None of the numbers in this table were measured. They are the density and volume per atom of 17 crystals that contain sulfur, computed with PBE in VASP 6.6.1. The mean atomic mass was not computed in the calculations but derived from the formula.

| crystal | density (g/cm³) | volume per atom (Å³) | mean atomic mass (u) |
|---|---|---|---|
| SnS4 (P-43m) | 3.6 | 22.5 | 49.4 |
| Be7S (R-3) | 1.8 | 11.3 | 11.9 |
| Mg2SO (P3m1) | 2.3 | 17.2 | 24.2 |
| BaAuS (Cmcm) | 7.4 | 27.5 | 122.1 |
| GaSbTe2S (P3m1) | 4.9 | 32.6 | 95.7 |
| HfS4 (P4/mmm) | 5.0 | 20.5 | 61.3 |
| ZnS4 (C2) | 2.9 | 22.1 | 38.7 |
| Be3Se2S (P6_3mc) | 3.7 | 16.4 | 36.2 |
| Mg3BeS (R3) | 1.7 | 22.0 | 22.8 |
| Na4AgS3 (P1) | 2.0 | 31.1 | 37.0 |
| TiSnS4 (F-43m) | 4.5 | 18.0 | 49.1 |
| NbWS4 (P-43m) | 4.7 | 23.9 | 67.5 |
| Mg3S2 (P6_3/mmc) | 2.2 | 20.9 | 27.4 |
| BeCd3S2 (Cmmm) | 5.0 | 22.8 | 68.4 |
| GaSi2S2 (P-6m2) | 2.5 | 25.2 | 38.0 |
| NdAl2S (P4/mmm) | 4.2 | 22.8 | 57.6 |
| BiS7 (P-3m1) | 3.6 | 24.7 | 54.2 |

Crystals with a higher density tend to have a higher mean atomic mass as well. The tendency does not hold everywhere. Compared with ZnS4, Be3Se2S has a higher density (3.7 g/cm³ against 2.9 g/cm³) but a lower mean atomic mass (36.2 u against 38.7 u). Of the two, ZnS4 is the less dense even though its atoms are heavier. The explanation lies entirely in the space they occupy: 22.1 Å³ per atom in ZnS4, against 16.4 Å³ in Be3Se2S. Another case of this kind involves Mg2SO and Na4AgS3. With a higher density of 2.3 g/cm³ against 2.0 g/cm³ for Na4AgS3, Mg2SO might be expected to follow the tendency, yet its mean atomic mass of 24.2 u is lower than the 37.0 u found for Na4AgS3. Why is Na4AgS3 less dense than Mg2SO despite its heavier atoms? The difference in volume per atom, 31.1 Å³ against 17.2 Å³, accounts for it fully. It is known that PBE gives slightly too large volumes, and hence slightly too low densities.